Calculated values of effective electron mass and effective hole mass for crystals of space group P3m1

Using Quantum ESPRESSO 7.5 with LDA, the effective electron mass and effective hole mass were calculated for 11 crystals of space group P3m1, and the table below presents them side by side. Before these calculations, the crystal structures had been relaxed with a different method, namely PBEsol. The mean atomic mass requires no calculation of the crystal at all, since it follows from the formula.

| crystal | electron mass (mₑ) | mean atomic mass (u) | hole mass (mₑ) |
|---|---|---|---|
| ZnCd2SeS2 | 0.08 | 72.2 | 0.238 |
| Al3As2P | 0.32 | 43.6 | 0.261 |
| MgZnCd2Se2S2 | 0.12 | 67.1 | 0.311 |
| MgCdSe2 | 0.11 | 73.7 | 0.313 |
| Zn2BeCd3S6 | 0.16 | 55.8 | 0.402 |
| Zn6CdHgS8 | 0.14 | 60.1 | 0.407 |
| MgZn6HgS8 | 0.17 | 54.6 | 0.494 |
| Zn6BeHgS8 | 0.19 | 53.6 | 0.713 |
| GaBN2 | 0.40 | 27.1 | 0.731 |
| HfSiC2 | 0.34 | 57.6 | 0.917 |
| ScAl3N4 | 0.92 | 22.7 | 1.333 |

If we order the crystals by effective electron mass, we see that those with a larger effective electron mass mostly also have a larger effective hole mass, though not in every case. Al3As2P and Zn6CdHgS8 run against this tendency. Al3As2P has the larger effective electron mass (0.32 mₑ against 0.14 mₑ), while its effective hole mass of 0.261 mₑ is smaller than the 0.407 mₑ of Zn6CdHgS8. The two ends of the table in effective hole mass are ScAl3N4, with 1.333 mₑ, and ZnCd2SeS2, with 0.238 mₑ, the former having the largest effective hole mass and the latter the smallest effective hole mass. Grouping the table in two, the 5 crystals that contain cadmium reach a mean effective hole mass of 0.334 mₑ, and the other crystals one of 0.742 mₑ.